# Maximum zone-centre phonon frequency without LO shift, volume per atom and minimum optical phonon frequency in a set of crystals that contain silicon

Below are the maximum zone-centre phonon frequency without LO shift, volume per atom and minimum optical phonon frequency of 7 crystals that contain silicon. They were calculated with r2SCAN. The program was VASP.

| crystal | structure | max. phonon at Γ, no LO shift (cm⁻¹) | volume per atom (Å³) | min. optical phonon at Γ (cm⁻¹) |
|---|---|---|---|---|
| Si3SnO8 | Pmmm | 972.8 | 8.9 | 150.0 |
| MoSi2 | Cmcm | 360.0 | 13.6 | 148.4 |
| Co3PdSi4 | R3 | 412.9 | 11.4 | 141.5 |
| NiIrSi4 | P4/mmm | 427.8 | 14.1 | 133.1 |
| ThRh2Si2 | I4/mmm | 399.9 | 17.1 | 114.2 |
| Si2Pb | I-4m2 | 420.3 | 26.0 | 43.6 |
| SiSn6O8 | F-43m | 835.8 | 18.5 | -83.4 |

No crystal in the table has a volume per atom above that of Si2Pb, which is 26.0 Å³. None has a volume per atom below that of Si3SnO8, which is 8.9 Å³. As a rule, a larger volume per atom goes with a lower minimum optical phonon frequency in this table. MoSi2 and Co3PdSi4 form an exception. MoSi2 has the larger volume per atom of the two, with 13.6 Å³ against 11.4 Å³. Its minimum optical phonon frequency, however, is higher, with 148.4 cm⁻¹ against 141.5 cm⁻¹.

A negative number in the phonon table does not describe a real vibration. It stands for an imaginary frequency. An imaginary frequency indicates that this form of the structure is not stable.